### Calculated formation energy and density of crystals of space group Pm-3m

For 15 crystals of space group Pm-3m, the table gives the formation energy and density as calculated with MACE-MPA-0 in MACE. Mean atomic masses are taken from the formulas, not from the calculations.

```
crystal    formation energy (eV/atom)  mean atomic mass (u)  density (g/cm³)
Li8S3O                        −1.3960                    14            1.700
Mg3ZnO4                       −2.4907                    25            4.290
Sc3AlN                        −1.1038                    35            3.409
Ti3AlB                        −0.3952                    36            3.988
CoRu3Si8                      −0.3230                    49            5.556
Li12Bi3Sb                     −0.5632                    52            4.638
Ba4SO3                        −2.3104                    79            5.170
ZrTa3C4                       −0.7274                    85           12.228
ScSn3As4                      −0.3392                    88            6.229
Nb15Ga                        −0.0407                    91            8.445
GdRh3B                        −0.7691                    95           10.527
Dy3AlN                        −0.9498                   106            8.035
Ge3PbTe4                      −0.1294                   117            6.580
Zn8AgAu7                      −0.1927                   126           12.925
YBi3Se4                       −0.4842                   129            7.611
```

In the table, the highest density belongs to Zn8AgAu7 (12.925 g/cm³) and the lowest density to Li8S3O (1.700 g/cm³). Crystals with a higher density tend to have a higher mean atomic mass. One exception is ZrTa3C4, whose density (12.228 g/cm³) is higher than that of Ge3PbTe4 (6.580 g/cm³) while its mean atomic mass (85 u) is lower than that of Ge3PbTe4 (117 u). Although the atoms of Ge3PbTe4 are heavier than those of ZrTa3C4, they occupy more room (29.510 Å³ against 11.578 Å³ per atom), which makes Ge3PbTe4 the less dense of the two. Averaged over the 3 crystals that contain oxygen, the density is 3.720 g/cm³. The remaining crystals average 7.514 g/cm³.